Computed surface energy, work function and density of states near the Fermi level in films with (100) faces

The table below lists the surface energy, work function and density of states near the Fermi level of 12 films with (100) faces. I calculated all values with PBE in Quantum ESPRESSO.

\begin{tabular}{lrrrrr}
\hline
crystal & crystal structure & film & surface energy (J/m²) & work function (eV) & DOS within 0.2 eV of the Fermi level (states/eV per atom) \\
\hline
HfTiN2(100) & P4/nmm & 9.4 Å & 2.46 & 3.486 & 0.4 \\
TaNbAsP(100) & Imm2 & 10.2 Å & 2.34 & 4.683 & 0.5 \\
HfTiC(100) & Cmmm & 7.1 Å & 2.20 & 3.432 & 1.1 \\
VNi4Mo(100) & C2/m & 4.2 Å & 2.17 & 4.742 & 1.2 \\
TiNb(100) & Cmmm & 4.9 Å & 1.88 & 3.512 & 1.5 \\
WMoSi2Ge2(100) & C2/m & 8.1 Å & 1.79 & 4.462 & 0.7 \\
ZrNiSi2(100) & Pmn2\_1 & 7.7 Å & 1.34 & 4.018 & 0.4 \\
Al4CuRu(100) & P4/nmm & 4.1 Å & 1.31 & 4.378 & 0.6 \\
AlAu(100) & P2\_1/m & 19.1 Å & 1.12 & 4.276 & 0.3 \\
TiWO4(100) & I-4m2 & 7.9 Å & 0.80 & 3.873 & 0.1 \\
BaPd2As2(100) & I4/mmm & 6.8 Å & 0.69 & 3.716 & 0.6 \\
SiSn(100) & I-4m2 & 13.4 Å & 0.60 & 4.181 & 0.5 \\
\hline
\end{tabular}

I find no clear connection between surface energy and work function among these crystals. The work function ranges from 3.432 eV for HfTiC(100) up to 4.742 eV for VNi4Mo(100).